For 6 crystals of space group P3m1 that contain silicon, the Drude plasma energy, shear modulus and lattice parameter c were calculated at the r2SCAN level using the unnamed plane-wave code. The results are collected in the following table.

| crystal | Drude plasma energy (eV) | shear modulus (GPa) | c (Å) |
|---|---|---|---|
| HfWSi | 3.131 | 33.57 | 5.607 |
| HfMoSi | 3.941 | 42.22 | 5.519 |
| TiNbSi | 4.351 | 34.53 | 5.400 |
| ZrNbSi | 4.427 | 41.97 | 5.584 |
| TaNbSi | 4.706 | 40.53 | 5.379 |
| NbMoSi | 6.077 | 48.69 | 5.305 |

In general, the higher the Drude plasma energy, the smaller the lattice parameter c, although the trend is not strict. The trend does not hold for every pair. ZrNbSi has the higher Drude plasma energy (4.427 eV against 3.941 eV), yet its lattice parameter c is larger than that of HfMoSi (5.584 Å against 5.519 Å).